# Mean nearest-neighbour distance, density, density of states near the Fermi level and longitudinal speed of sound of elemental crystals

I ran WC calculations in Quantum ESPRESSO 7.5 for 7 elemental crystals. The table gives their mean nearest-neighbour distance, density, density of states near the Fermi level and longitudinal speed of sound.

| crystal | mean nearest-neighbour distance (Å) | density (g/cm³) | DOS within 0.2 eV of the Fermi level (states/eV per atom) | longitudinal speed of sound (km/s) |
|---|---|---|---|---|
| Y (fcc) | 3.5194 | 4.79 | 1.467 | 3.95 |
| V (bcc) | 2.5641 | 6.52 | 1.710 | 6.09 |
| La (fcc) | 3.6462 | 6.73 | 1.802 | 2.77 |
| Ni (fcc) | 2.4530 | 9.34 | 1.617 | 6.31 |
| Ta (bcc) | 2.8472 | 16.91 | 1.317 | 4.16 |
| Au (fcc) | 2.8929 | 19.11 | 0.284 | 3.28 |
| W (bcc) | 2.7391 | 19.30 | 0.456 | 5.23 |

Ni has the highest longitudinal speed of sound in the table, at 6.31 km/s. La has the lowest, at 2.77 km/s. Mean nearest-neighbour distance and longitudinal speed of sound mostly move in opposite directions. Where the mean nearest-neighbour distance is larger, the longitudinal speed of sound is usually lower. Compare Y with Au. Y has the larger mean nearest-neighbour distance of the two, 3.5194 Å against 2.8929 Å. Its longitudinal speed of sound is still higher, 3.95 km/s against 3.28 km/s.